Formation energy, density of states near the Fermi level and volume per atom for a set of crystals that contain strontium

For 11 crystals that contain strontium, the table gives formation energy, density of states near the Fermi level and volume per atom. The values come from optB88-vdW calculations that I run in CP2K. I include the mean atomic mass for comparison, but it comes straight from the formula, not from the calculations.

```
crystal       structure  formation energy (eV/atom)  DOS within 0.2 eV of the Fermi level (states/eV per atom)  volume per atom (Å³)  mean atomic mass (u)
Sr2Pb3           P4/mbm                      −0.501                                                      0.575                  36.4                   159
Sr2Ta2GaIr4        C2/m                      −0.502                                                      0.481                  22.1                   153
Sr2Zr2GaIr4        C2/m                      −0.520                                                      0.565                  21.1                   133
Sr2Ti2GaIr4        C2/m                      −0.590                                                      0.622                  21.5                   123
SrCd2Ge2         I4/mmm                      −0.309                                                      0.412                  25.3                    92
SrPd2As2         I4/mmm                      −0.701                                                      0.416                  20.8                    90
SrAg2Ge2         I4/mmm                      −0.324                                                      0.321                  22.6                    90
Rb3Sr        Cu3Au type                       0.106                                                      1.057                  78.5                    86
SrZn2Ge2         I4/mmm                      −0.368                                                      0.248                  21.6                    73
SrRuN2           P4/nmm                      −0.381                                                      0.612                  14.7                    54
SrSi2          I4_1/amd                      −0.341                                                      0.298                  22.9                    48
```

As a rule, though not a strict one, a crystal with a larger volume per atom also has a higher formation energy. Sr2Pb3 and SrAg2Ge2 go against this: Sr2Pb3 has the larger volume per atom (36.4 Å³ against 22.6 Å³), yet its formation energy is lower, −0.501 eV/atom against −0.324 eV/atom. The formation energy ranges from −0.701 eV/atom for SrPd2As2 up to 0.106 eV/atom for Rb3Sr. Of the crystals in the table, 3 contain gallium. Their mean formation energy is −0.537 eV/atom, against −0.352 eV/atom for the others.